Results for films that contain silver: ionisation energy, surface energy and minimum direct gap

For 6 films that contain silver, the ionisation energy, surface energy and minimum direct gap were calculated with LDA using CP2K. The results are tabulated below.

```
crystal	crystal structure	film	ionisation energy (eV)	surface energy (J/m²)	minimum direct gap (eV)
Ag2O(111)	Pn-3m	5.4 Å	5.70	0.754	0.7
YAgSe2(11-20)	P3m1	6.2 Å	5.13	0.726	1.3
AlAgSe2(110)	I-42d	10.4 Å	5.85	0.484	1.7
GaAgSe2(110)	I-42d	8.4 Å	5.73	0.440	1.4
InAgSe2(110)	I-42d	4.3 Å	5.93	0.392	1.9
AgBr(11-20)	wurtzite	17.4 Å	6.26	0.091	1.2
```

Of the crystals in the table, Ag2O(111) had the highest surface energy (0.754 J/m²) and AgBr(11-20) the lowest surface energy (0.091 J/m²). The table showed a tendency for the ionisation energy to be lower in crystals whose surface energy was higher. Ag2O(111) and YAgSe2(11-20) were one exception. Although Ag2O(111) had the higher surface energy (0.754 J/m², against 0.726 J/m² for YAgSe2(11-20)), its ionisation energy of 5.70 eV was higher than the 5.13 eV of YAgSe2(11-20).